## Table of formation energy, mean nearest-neighbour distance and density for crystals that contain platinum

Here 16 crystals that contain platinum are listed with formation energy, mean nearest-neighbour distance and density. These values were calculated in GPAW with PBEsol. The mean atomic mass is not a calculated result. It follows from the formula.

```
crystal,structure,formation energy (eV/atom),mean atomic mass (u),mean nearest-neighbour distance (Å),density (g/cm³)
PtW3,Cu3Au type,-0.0186,186.7,2.792,20.1
In2Pt8Te,P4/mmm,-0.3121,174.4,2.752,17.2
Pt2Ge,P6_3/mmc,-0.2566,154.3,2.574,16.8
La2AlPt3,R-3m,-1.0368,148.3,2.801,12.7
Pt2Si,Pnma,-0.6483,139.4,2.367,16.0
PtSi,P2_13,-0.5077,111.6,2.451,12.5
Cu2Pt,P2_1/m,-0.1058,107.4,2.563,13.9
YPt2Si2,P4/nmm,-1.1312,107.0,2.554,10.5
La2Al3Ga3PdPt3,P3m1,-0.8939,105.0,2.696,9.6
MnFeCoPt,Pmm2,-0.0899,91.2,2.457,12.5
NiPtSi2,Pmn2_1,-0.6295,77.5,2.348,9.5
TiAl2Pt,P3m1,-0.4230,74.2,2.683,7.9
Rb4PdPtC4,P-3m1,0.0321,69.1,2.152,4.5
Al4CuPt,Cmmm,-0.3233,61.1,2.525,6.1
Co2PtSi6,P-3m1,-0.5408,53.5,2.298,6.5
Na2PtH4,I4/mmm,-0.3752,35.0,1.885,4.6
```

Of the crystals in the table, PtW3 has the highest density, at 20.1 g/cm³. The lowest density belongs to Rb4PdPtC4, at 4.5 g/cm³. The table shows a tendency. As the mean atomic mass grows, the density mostly grows as well. The tendency fails for Rb4PdPtC4 and Co2PtSi6. The mean atomic mass is 69.1 u for Rb4PdPtC4 and 53.5 u for Co2PtSi6. The density is 4.5 g/cm³ for Rb4PdPtC4 and 6.5 g/cm³ for Co2PtSi6, so that of Rb4PdPtC4 is lower. Rb4PdPtC4 has heavier atoms than Co2PtSi6. Its density is nevertheless lower. The extra room per atom accounts for this, with 25.7 Å³ for Rb4PdPtC4 and 13.7 Å³ for Co2PtSi6. Mass per atom divided by volume per atom gives the density.